Calculated with r2SCAN in VASP 6.6.1, the mean nearest-neighbour distance and band gap of 7 crystals that contain caesium are listed here.

```
crystal,mean nearest-neighbour distance (Å),band gap (eV)
CsSnIBrCl (Pmmm),3.135,0.493
CsP2 (cubic Laves),3.130,0.000
CsCaBr3 (cubic perovskite),3.093,5.188
CsScI4 (Cmmm),3.026,1.971
Cs2Y2Hg2Se5S (Amm2),2.823,1.915
CsNa2ScF6 (I4/m),2.200,5.760
CsSbF6 (R-3),2.047,6.219
```

Band gap and mean nearest-neighbour distance tend to move in opposite directions in this table. CsCaBr3 and Cs2Y2Hg2Se5S go against this tendency. The band gap of CsCaBr3 is 5.188 eV and that of Cs2Y2Hg2Se5S is 1.915 eV, but the mean nearest-neighbour distance of CsCaBr3, 3.093 Å, is larger than that of Cs2Y2Hg2Se5S, 2.823 Å. Mean nearest-neighbour distance ranges from 2.047 Å for CsSbF6 to 3.135 Å for CsSnIBrCl.